**Calculated band gaps of crystals that contain nitrogen**

Using VASP 6.6.1, the band gaps of 11 crystals that contain nitrogen were calculated with HSE06. The results are tabulated below. All structures had previously been relaxed using PBEsol. Unlike the other columns, the mean atomic mass follows from the formula alone.

\begin{tabular}{lrrr}
\hline
crystal & structure & mean atomic mass (u) & band gap (eV) \\
\hline
Hf3TiN4 & P4/mmm & 80 & 0.0 \\
ScIn5N6 & Cm & 59 & 1.5 \\
NbN & rock salt & 53 & 0.0 \\
YScInN3 & Cmmm & 48 & 1.6 \\
AlBSbN & R3m & 43 & 0.0 \\
YSc5N6 & P2/m & 33 & 0.9 \\
CuPN2 & I-42d & 31 & 3.2 \\
Al3P2N & I-4m2 & 26 & 1.7 \\
Si3GeN4O2 & P1 & 24 & 5.9 \\
AlN & zinc blende & 20 & 4.6 \\
Sc2Al3B3N8 & Pm & 20 & 3.5 \\
\hline
\end{tabular}

In general, the mean atomic mass is lower where the band gap is larger. Not all crystals follow this pattern. For ScIn5N6, the band gap is 1.5 eV and thus larger than the 0.0 eV of AlBSbN, while the mean atomic mass of ScIn5N6 (59 u) is higher than that of AlBSbN (43 u).